For 7 crystals that contain palladium, the maximum zone-centre phonon frequency without LO shift and formation energy were calculated with PET-OMat-S, using UPET 0.3.1, and are collected in the following table. No calculation was needed for the mean atomic mass, since it follows from the formula.

```
crystal             mean atomic mass (u)  max. phonon at Γ, no LO shift (cm⁻¹)  formation energy (eV/atom)
Mg6PdSb (Amm2)                        47                                276.94                       −0.21
Co7PdSi4 (Pmm2)                       53                                438.84                       −0.37
TiPdSi2 (Pmmm)                        53                                345.07                       −0.51
NiPd3Si2Ge2 (Pm)                      72                                369.45                       −0.44
Co2PdIrGe4 (Pm)                       88                                274.14                       −0.27
FeNi3Pd3Pt (P-4m2)                    93                                251.44                       −0.05
Nb2Pd3Te8 (Pbam)                     117                                234.25                       −0.44
```

The maximum zone-centre phonon frequency without LO shift ranges from 234.25 cm⁻¹ for Nb2Pd3Te8 to 438.84 cm⁻¹ for Co7PdSi4. Where the maximum zone-centre phonon frequency without LO shift is higher, the mean atomic mass is mostly lower. Against this tendency, NiPd3Si2Ge2 has a higher maximum zone-centre phonon frequency without LO shift than Mg6PdSb (369.45 cm⁻¹ against 276.94 cm⁻¹) and still a higher mean atomic mass (72 u against 47 u).